Table of computed Young's modulus and elastic constant C33 for crystals of space group P-3m1

For 14 crystals of space group P-3m1, the Young's modulus and elastic constant C33 given here were obtained from calculations with MACE-MPA-0, performed in MACE 0.3.16.

| crystal | Young's modulus (GPa) | C33 (GPa) |
|---|---|---|
| TiMo3N4 | 470.74 | 795 |
| Zr3HfW2N6 | 269.64 | 470 |
| LuSc2N3 | 377.78 | 429 |
| Mn3Ga2Co6Si | 250.58 | 381 |
| Y2ScN3 | 318.08 | 369 |
| HfAl2CdO6 | 157.48 | 299 |
| Nb4CS2N | 212.92 | 280 |
| SrAl2SnO6 | 122.51 | 273 |
| Ti4In2NO | 178.14 | 269 |
| Nb3CS2 | 179.89 | 258 |
| LaScMn2O6 | 151.35 | 221 |
| MgCu2SiS4 | 31.81 | 219 |
| CoAg | 118.55 | 218 |
| Zr2TiSe6 | 95.74 | 117 |

The Young's modulus and the elastic constant C33 vary largely in the same direction: a higher Young's modulus usually coincides with a higher elastic constant C33. One deviation concerns Nb3CS2 and HfAl2CdO6. The Young's modulus is higher for Nb3CS2, at 179.89 GPa against 157.48 GPa, but the elastic constant C33 of Nb3CS2, 258 GPa, is lower than that of HfAl2CdO6, 299 GPa. Among the crystals in the table, TiMo3N4 has the highest Young's modulus, at 470.74 GPa, and MgCu2SiS4 has the lowest Young's modulus, at 31.81 GPa. Calculations of this kind do not establish whether all of these crystals can be synthesized, and some of them exist only as theoretical structures.